### Elastic constant C33, shear modulus and elastic constant C44, computed for crystals that contain silicon

For 17 crystals that contain silicon, this entry gives elastic constant C33, shear modulus and elastic constant C44 as obtained from MACE-MPA-0 calculations in MACE. Mean atomic masses in the table come directly from the formulas, not from the calculations.

```
crystal     structure  C33 (GPa)  shear modulus (GPa)  mean atomic mass (u)  C44 (GPa)
Si7PbC8          P3m1     485.27               131.31                  31.2        108
Zr3Si3N8          P-6     221.47                13.84                  33.6         20
TiNb2SiC4        P3m1     178.97                45.50                  38.7         47
Si5SnPbC5        P3m1     127.69                38.05                  43.9         10
CaLa2SiO6         R-3     261.28                50.09                  44.2         43
LaTaSiGeO8      I-4m2     437.94                45.88                  45.7         21
VMoSiC           P3m1     260.75                73.88                  46.7         75
Cd4SiSnO8         I-4      92.27                15.26                  51.7         24
YMn6Si4Ge2     P6/mmm     308.60                81.86                  52.0         82
Mn3GaFe3Si        R3m     326.51                74.14                  53.8         63
MoSiAs         P4/nmm     325.95                82.38                  66.3         97
LaCo2SiGe        I4mm     164.80                67.01                  71.5         78
Ta2Nb2SiC3        R3m     307.39                95.20                  76.5         79
SiGe6Sn3          R3m     103.75                24.98                  82.0         22
Hf2Co4SiGe     P4/mmm     312.62                71.62                  86.7         75
Pd5Pt3Si4        P3m1     148.39                52.71                 102.5         74
BaPt4Si4         I4/m     293.44                58.18                 114.4         50
```

In this set the elastic constant C44 is highest for Si7PbC8 (108 GPa) and lowest for Si5SnPbC5 (10 GPa). The elastic constant C44 and the shear modulus mostly rise together in this table. Compared with Mn3GaFe3Si, LaCo2SiGe has a higher elastic constant C44, 78 GPa against 63 GPa. Even so, its shear modulus of 67.01 GPa is lower than that of Mn3GaFe3Si, 74.14 GPa. Another exception is formed by Cd4SiSnO8 and Si5SnPbC5, since Cd4SiSnO8 combines the higher elastic constant C44 (24 GPa, versus 10 GPa for Si5SnPbC5) with a shear modulus that is lower (15.26 GPa, versus 38.05 GPa). A mean elastic constant C44 of 19 GPa holds for the 3 crystals that contain tin. For the remaining crystals it is 65 GPa. Calculations of this kind do not show whether all of these crystals can be made, and some exist only on paper.